The table below lists effective electron mass and density for 7 crystals of space group P1. These are calculated values, obtained with PBEsol using SIESTA 5.4.2.

| crystal | electron mass (mₑ) | density (g/cm³) |
|---|---|---|
| MgZnCdO3 | 0.2 | 5.20 |
| ZrZnCu2Se3S | 0.6 | 5.19 |
| Ta2SbAsO8 | 2.0 | 7.42 |
| Ga2HgS4 | 0.2 | 5.11 |
| Mg2Zn5CdO8 | 0.2 | 5.14 |
| LuScSiGeO7 | 0.5 | 5.28 |
| Y2TaNbO8 | 1.4 | 6.83 |

At the top end of the density column sits Ta2SbAsO8 with 7.42 g/cm³. At the bottom end sits Ga2HgS4 with 5.11 g/cm³. The density and the effective electron mass broadly move together here. A higher density usually means a larger effective electron mass, though not in every case. MgZnCdO3 and ZrZnCu2Se3S are a case where the trend breaks. Although MgZnCdO3 has the higher density, at 5.20 g/cm³ versus 5.19 g/cm³, its effective electron mass is smaller, at 0.2 mₑ versus 0.6 mₑ. The 3 crystals that contain zinc have a mean density of 5.18 g/cm³, while the rest average 6.16 g/cm³.